Below are the formation energy, density and volume per atom of 10 crystals of space group P2/m that contain cadmium. They were calculated, not measured. The method was PBEsol, and the program was VASP. The column of mean atomic mass was not calculated. It is derived from each formula. Whether all of these crystals can be made is not settled by calculations of this kind. Some are known only on paper.

| crystal | formation energy (eV/atom) | mean atomic mass (u) | density (g/cm³) | volume per atom (Å³) |
|---|---|---|---|---|
| CaHfCd4Sb4 | -0.1856 | 115.5 | 7.3 | 26.178 |
| CaZrCd4Sb4 | -0.2243 | 106.8 | 6.7 | 26.365 |
| Cd3TeSe2 | -0.3773 | 103.8 | 7.2 | 24.047 |
| CaTiCd4Sb4 | -0.1844 | 102.5 | 6.6 | 25.909 |
| Mg2ZnCd3Se6 | -0.6937 | 77.1 | 6.0 | 21.444 |
| NaLaCd4P4 | -0.4863 | 73.5 | 5.5 | 22.261 |
| LiGa2Cd | -0.1291 | 64.7 | 6.2 | 17.425 |
| GaCd2AgO4 | -1.0145 | 58.3 | 7.9 | 12.300 |
| Na4MgCdCl8 | -1.7033 | 36.6 | 2.7 | 22.526 |
| Mg3CdF8 | -3.1834 | 28.1 | 3.9 | 12.014 |

- CaZrCd4Sb4 has the largest volume per atom of the table, 26.365 Å³. Mg3CdF8 has the smallest, 12.014 Å³.
- Crystals with a larger volume per atom mostly have a higher mean atomic mass as well.
- Na4MgCdCl8 and Mg2ZnCd3Se6 go against this tendency. Na4MgCdCl8 has the larger volume per atom, 22.526 Å³ against 21.444 Å³. Yet its mean atomic mass is lower, 36.6 u against 77.1 u.
- The series CaTiCd4Sb4 25.909 Å³, CaZrCd4Sb4 26.365 Å³, CaHfCd4Sb4 26.178 Å³ follows one group of the periodic table downward. The volume per atom shows no steady trend along it.
- NaLaCd4P4 and Na4MgCdCl8 are close in volume per atom, with 22.261 Å³ and 22.526 Å³. They are far apart in mean atomic mass, with 73.5 u and 36.6 u.
- Taken together, the 3 crystals that contain calcium average 26.151 Å³ in volume per atom. The remaining crystals average 18.860 Å³.